Below are maximum atomic spin moments of 16 crystals of four elements. The values come from HSEsol calculations run in VASP. The crystal structures used here had been relaxed with r2SCAN. The mean atomic mass column comes from the chemical formula, not from the calculations.

| crystal | mean atomic mass (u) | max. spin moment of an atom (μB) |
|---|---|---|
| CaSc2FeO6 (R-3) | 28.2 | 2.03 |
| TiCrCN (Cm) | 31.5 | 2.66 |
| BaFe2P2O8 (P-1) | 33.8 | 3.68 |
| Ti2FeRuO6 (Cm) | 34.9 | 3.66 |
| MnCu2SiS4 (Pmn2_1) | 42.3 | 4.45 |
| CoCu2SiS4 (I-42m) | 42.8 | 2.51 |
| MnCu2GeS4 (Pmn2_1) | 47.9 | 4.43 |
| FeRuSb2O6 (Cm) | 49.6 | 4.21 |
| Sr2NiWO6 (Fm-3m) | 51.4 | 1.72 |
| Sr2CoWO6 (Fm-3m) | 51.4 | 2.72 |
| Ba2NbFeO6 (P4/mmm) | 51.9 | 4.23 |
| La6TiVO12 (P-62m) | 56.2 | 1.81 |
| MnAlSbS (R3m) | 58.9 | 4.53 |
| CaFeSbF (P4/nmm) | 59.2 | 3.22 |
| NbFePb2O6 (P4/mmm) | 65.9 | 4.25 |
| FeRuBi2O6 (Cm) | 67.1 | 4.20 |

No clear link between maximum atomic spin moment and mean atomic mass appears in these data. The maximum atomic spin moment of MnCu2SiS4 and MnAlSbS is almost equal, 4.45 μB and 4.53 μB. Their mean atomic mass differs clearly: 42.3 u against 58.9 u.